### Table of Poisson's ratio, bulk modulus and longitudinal speed of sound for crystals that contain carbon

All values in the table were calculated with MACE-MPA-0 in MACE and give the Poisson's ratio, bulk modulus and longitudinal speed of sound of 7 crystals that contain carbon.

| crystal | structure | Poisson's ratio | bulk modulus (GPa) | longitudinal speed of sound (km/s) |
|---|---|---|---|---|
| WSiC2 | Pmn2_1 | 0.289 | 182.30 | 5.946 |
| SiGeSnPb2C3 | Pmm2 | 0.327 | 87.02 | 4.214 |
| Si2CSO | Cc | 0.176 | 49.42 | 6.547 |
| Ta2VCN2 | Pm | 0.357 | 215.10 | 5.151 |
| Li4C2SO5 | C2 | 0.262 | 37.28 | 5.720 |
| Zr6CO | P312 | 0.325 | 124.57 | 5.457 |
| CrMoCN | Cm | 0.328 | 232.35 | 6.770 |

Crystals with a higher bulk modulus tend to have a higher Poisson's ratio. Compared with SiGeSnPb2C3, WSiC2 has the higher bulk modulus (182.30 GPa against 87.02 GPa), yet its Poisson's ratio is lower, at 0.289 against 0.327.